Calculated change in volume per atom, maximum gap near the Fermi level and distance to the site's neighbours for arsenic-doped crystals

The following table gives calculated values of change in volume per atom, maximum gap near the Fermi level and distance to the site's neighbours for 8 arsenic-doped crystals. All calculations used PBE and were run in VASP 6.6.1.

```
crystal	crystal structure	defect	change in volume (%)	max. gap near the Fermi level (eV)	mean distance to neighbours (Å)
Cd3Te2Se	Imm2	As-doped, cell of 30 atoms	-0.323	0.41	2.621
Si	diamond	As-doped, cell of 32 atoms	0.029	0.49	2.443
ZnCdTeSe	R3m	As-doped, cell of 28 atoms	-0.101	0.63	2.556
CdS	I-4m2	As-doped, −0.5% biaxial strain in the (001) plane, cell of 32 atoms	0.644	0.74	2.607
BP	I-4m2	As-doped, +1.6% biaxial strain in the (001) plane, cell of 32 atoms	0.518	1.00	2.068
MgZnTe2	P-4m2	As-doped, cell of 32 atoms	-1.462	1.39	2.519
SiO2	P6_322	As-doped, cell of 36 atoms	2.174	2.27	2.274
Al5GaN6	P31m	As-doped, cell of 36 atoms	4.771	2.30	2.270
```

Of all entries, As-doped Cd3Te2Se has the largest distance to the site's neighbours (2.621 Å) and As-doped BP the smallest (2.068 Å). In general, the larger the distance to the site's neighbours, the smaller the maximum gap near the Fermi level, although the trend is not strict. The trend does not hold for every pair. As-doped CdS has the larger distance to the site's neighbours (2.607 Å against 2.443 Å), yet its maximum gap near the Fermi level is larger than that of As-doped Si (0.74 eV against 0.49 eV). The tendency fails for As-doped SiO2 and As-doped BP too. Although the distance to the site's neighbours of As-doped SiO2, 2.274 Å, is larger than that of As-doped BP, 2.068 Å, the maximum gap near the Fermi level of As-doped SiO2, 2.27 eV, is larger than that of As-doped BP, 1.00 eV. Split the table into the 3 crystals that contain cadmium and the rest. The mean distance to the site's neighbours is 2.595 Å for the first group and 2.315 Å for the second.